### Table of volume per atom and density for crystals that contain germanium

The following table holds the volume per atom and density of 11 crystals that contain germanium. The values come from calculations in CP2K with PBE. The column of mean atomic mass is derived from the formula alone.

| crystal | structure | volume per atom (Å³) | density (g/cm³) | mean atomic mass (u) |
|---|---|---|---|---|
| Si4GeSnP8 | Pm | 21.904 | 2.99 | 39.4 |
| PtRuSiGe | Pm | 15.263 | 10.79 | 99.2 |
| Si5Ge3 | Amm2 | 21.625 | 3.44 | 44.8 |
| LiGe2C4 | Amm2 | 12.476 | 3.81 | 28.6 |
| WGeO4 | Pnna | 13.554 | 6.54 | 53.4 |
| HfTaSiGe | Pmn2_1 | 17.495 | 10.92 | 115.0 |
| AuGe2 | fluorite | 20.864 | 9.08 | 114.1 |
| Ge11Sn | P3m1 | 24.983 | 5.08 | 76.5 |
| YAlGe | I4_1md | 21.169 | 4.93 | 62.8 |
| Si4Ge3Sn | P3m1 | 23.445 | 3.97 | 56.1 |
| SiGePbO6 | P2 | 18.145 | 4.11 | 44.9 |

Across the table, the density mostly increases with the mean atomic mass. Compared with WGeO4, YAlGe has a higher mean atomic mass (62.8 u against 53.4 u) but a density that is lower (4.93 g/cm³ against 6.54 g/cm³). This pair runs against the tendency.

The comparison of YAlGe and WGeO4 is decided by volume per atom. The atoms of YAlGe take up 21.169 Å³ each, those of WGeO4 13.554 Å³. Dividing the mean atomic mass by these volumes gives YAlGe the lower density, although its atoms are heavier. Of all entries, HfTaSiGe has the highest density (10.92 g/cm³) and Si4GeSnP8 the lowest density (2.99 g/cm³). Averaged over the 3 crystals that contain tin, the density is 4.01 g/cm³. For the remaining crystals it is 6.70 g/cm³.